## Calculated maximum atomic spin moment and density of states near the Fermi level for point defects in crystals that contain iron

Each row of the table is one of 10 point defects in crystals that contain iron. The columns hold maximum atomic spin moment and density of states near the Fermi level, and these were computed in GPAW with PBE.

| crystal | crystal structure | defect | max. spin moment of an atom (μB) | DOS within 0.4 eV of the Fermi level (states/eV per atom) |
|---|---|---|---|---|
| HfFe2 | cubic Laves | Hf-on-Fe antisite, cell of 24 atoms | 1.878 | 0.84 |
| LuFe2 | cubic Laves | 25% Cu | 1.938 | 1.02 |
| FeNiB | Amm2 | Pt-doped, cell of 24 atoms | 2.055 | 0.81 |
| FeSe | NiAs type | 12.5% As | 2.200 | 1.10 |
| Fe | bcc | 6.25% Li | 2.313 | 0.98 |
| FeCo | C2/m | Fe vacancy (next to 6 Co and 2 Fe), cell of 23 atoms | 2.629 | 0.87 |
| Fe3Co2Ni | P4/mmm | 16.7% Cu, −3% biaxial strain in the (001) plane | 2.770 | 0.95 |
| Fe3CoNi2 | P4/mmm | 8.33% Ru, +1% biaxial strain in the (001) plane | 2.773 | 1.04 |
| Fe3Ni4Pd4Pt | Pm | 25% Ag | 3.115 | 0.88 |
| Fe4O3F5 | Amm2 | O vacancy (site 3 of 3), cell of 23 atoms | 3.598 | 0.49 |

Put the maximum atomic spin moment column next to the density of states near the Fermi level column and no pattern appears. In this set there is no clear link between them. The O vacancy in Fe4O3F5 has the largest maximum atomic spin moment in the table, 3.598 μB. At the other end, the Hf-on-Fe antisite in HfFe2 has the smallest maximum atomic spin moment, 1.878 μB.